The table below lists the electronic permittivity, static permittivity and band gap of 8 crystals that contain chlorine, calculated with PBEsol in VASP 6.6.1.

| crystal | structure | electronic relative permittivity | static relative permittivity | band gap (eV) |
|---|---|---|---|---|
| CsCl | CsCl type | 2.97 | 8 | 5.2 |
| Mg2BrCl3 | P-6m2 | 2.87 | 8 | 2.9 |
| K5PS4Cl2 | Amm2 | 2.96 | 6 | 2.8 |
| AlCuCl4 | P-42c | 3.17 | 5 | 2.6 |
| Mg4AsBr3Cl2 | P-62m | 3.92 | 11 | 2.0 |
| Cs2SnBr3Cl3 | Fmm2 | 3.28 | 7 | 1.6 |
| Sr3PCl3 | Pm-3m | 4.46 | 10 | 1.5 |
| AgCl | CsCl type | 6.26 | 27 | 0.4 |

Of the crystals in the table, CsCl has the largest band gap, at 5.2 eV, and AgCl has the smallest, at 0.4 eV. Sorting the table by band gap shows the electronic permittivity changing in the opposite direction in most cases, if not in all. Among the crystals that break the pattern are CsCl and Mg2BrCl3, where a larger band gap for CsCl (5.2 eV against 2.9 eV) goes with a higher electronic permittivity (2.97 against 2.87).